Elastic constant C12, maximum zone-centre phonon frequency without LO shift and Debye temperature for crystals of space group F-43m

Calculations with LDA in VASP 6.6.1 gave the elastic constant C12, maximum zone-centre phonon frequency without LO shift and Debye temperature shown here. The set covers 11 crystals of space group F-43m. The mean atomic mass is not a calculated result. It follows from the formula.

```
crystal   C12 (GPa)  mean atomic mass (u)  max. phonon at Γ, no LO shift (cm⁻¹)  elastic Debye temperature (K)
Be5Pd         59.24                    25                                   879                            874
Be5Pt         61.59                    40                                   892                            760
Li2AlPd       69.64                    37                                   448                            391
Be5Co         72.90                    17                                  1010                           1038
MgZrAlIr     135.91                    84                                   339                            366
Zn4SO7       142.59                    34                                   717                            398
Zn4WO7       159.71                    46                                   814                            354
TaMnAlIr     181.92                   114                                   319                            426
AlNiWMo      214.13                    91                                   318                            344
TiNiWMo      216.01                    97                                   258                            356
FeCoRuSi     219.10                    61                                   322                            505
```

The elastic constant C12 is highest for FeCoRuSi and lowest for Be5Pd. The two values are 219.10 GPa and 59.24 GPa. A higher maximum zone-centre phonon frequency without LO shift usually goes with a lower elastic constant C12 in this table.

Compare Be5Co and Be5Pd. Be5Co has the higher maximum zone-centre phonon frequency without LO shift, 1010 cm⁻¹ against 879 cm⁻¹. Its elastic constant C12, 72.90 GPa, is still higher than the 59.24 GPa of Be5Pd. Group 1: the 3 crystals that contain beryllium, mean elastic constant C12 64.58 GPa. Group 2: all others, mean elastic constant C12 167.38 GPa.